I calculated the density, formation energy and mean nearest-neighbour distance of 11 crystals of space group P-6m2 with PET-OMat-S, using UPET, and collect the results in the table below. Unlike the other columns, the mean atomic mass is not a result of the calculations but is fixed by the formula.

```
crystal,density (g/cm³),formation energy (eV/atom),mean atomic mass (u),mean nearest-neighbour distance (Å)
LiTaNCl,7.329,-0.787,59,2.338
Sc2AlSb3,5.239,-0.493,80,2.923
Mn2CoNiSi2,6.896,-0.440,47,2.355
W4Mo3N7,12.928,-0.299,80,2.184
Ga6CuIr,8.301,-0.091,84,2.577
La2Zn6SiPb3,7.829,-0.036,110,2.876
Ti3TaNb2C6,6.771,-0.002,49,2.212
Mn6AlSn,7.421,0.016,59,2.548
PdPt5,19.147,0.038,180,2.774
Ni3Pd,9.668,0.092,71,2.496
ZnSnN2,6.633,0.225,53,2.122
```

As a rule, though not without exception, a crystal with a larger mean nearest-neighbour distance also has a higher mean atomic mass here. This does not hold for Mn2CoNiSi2 and W4Mo3N7. Although Mn2CoNiSi2 has the larger mean nearest-neighbour distance (2.355 Å against 2.184 Å), its mean atomic mass (47 u) is lower than that of W4Mo3N7 (80 u).